**Band gap and mean nearest-neighbour distance computed for crystals of space group P-3m1 that contain oxygen**

9 crystals of space group P-3m1 that contain oxygen were calculated with PBE in SIESTA 5.4.2. The table gives their band gap and mean nearest-neighbour distance. Calculations of this kind do not show whether all of these crystals can be made. Some of them exist only on paper.

```
crystal     band gap (eV)  mean nearest-neighbour distance (Å)
La2SeO2               2.4                                2.568
Ba2SrHf3O9            3.5                                2.262
Ba3SrNb2O9            2.8                                2.189
Na3Ta2NbO9            1.9                                2.152
NaLiTi4O6             0.0                                2.130
NaLiNi4O6             0.0                                2.046
YGa2InO6              1.6                                2.027
LuGa2InO6             1.4                                2.025
W2MoO9                0.2                                1.916
```

A larger band gap tends to go with a larger mean nearest-neighbour distance in this set. The trend breaks for LuGa2InO6 and NaLiTi4O6. Although the band gap of LuGa2InO6 is larger, at 1.4 eV against 0.0 eV, its mean nearest-neighbour distance of 2.025 Å is smaller than the 2.130 Å of NaLiTi4O6.